### Data for crystals of space group C2/m: effective electron mass and minimum direct gap

For 7 crystals of space group C2/m, the effective electron mass and minimum direct gap were calculated with LDA, using GPAW 26.7.0. The values are given in the table below. All calculations were performed on structures previously relaxed with PBE.

| crystal | electron mass (mₑ) | minimum direct gap (eV) |
|---|---|---|
| Ga2O3 | 0.213 | 1.90 |
| Cd2As2O7 | 0.257 | 1.74 |
| Sc5Ga2N7 | 0.333 | 1.00 |
| CsRbLi4Cl6 | 0.420 | 4.77 |
| Li2AlGaO4 | 0.463 | 4.65 |
| HfZnTl2S4 | 0.676 | 1.24 |
| YTaO4 | 1.072 | 4.24 |

The effective electron mass ranges from 0.213 mₑ for Ga2O3 to 1.072 mₑ for YTaO4. The minimum direct gap and the effective electron mass do not appear to be related in any clear way here. Taken together, the 3 crystals that contain gallium give a mean effective electron mass of 0.336 mₑ, the remaining ones a mean of 0.606 mₑ.